# Computed effective hole mass and minimum direct gap of crystals of space group Cm

I ran PBE+D3(BJ) calculations in CP2K for 7 crystals of space group Cm, and the table gives their effective hole mass and minimum direct gap. The crystal structures used here had been relaxed beforehand with PBE. The mean atomic mass column is derived from the formulas, not from the calculations.

```
crystal,hole mass (mₑ),minimum direct gap (eV),mean atomic mass (u)
Al5InP6,0.41,1.910,36.30
AlIn3B2P6,0.22,0.575,48.24
Al8GaInP10,0.48,1.556,35.51
Al8GaInSb10,0.14,0.760,80.90
Al3In2As3P2,0.20,1.069,59.73
MgZn4CdO6,0.47,0.743,41.19
Al5GaP6,0.40,2.031,32.54
```

The effective hole mass and the mean atomic mass tend to move in opposite directions in this set. Against this trend, MgZn4CdO6 has a mean atomic mass of 41.19 u, which is higher than the 32.54 u of Al5GaP6, although its effective hole mass of 0.47 mₑ is larger than the 0.40 mₑ of Al5GaP6. The effective hole mass is largest for Al8GaInP10 (0.48 mₑ) and smallest for Al8GaInSb10 (0.14 mₑ).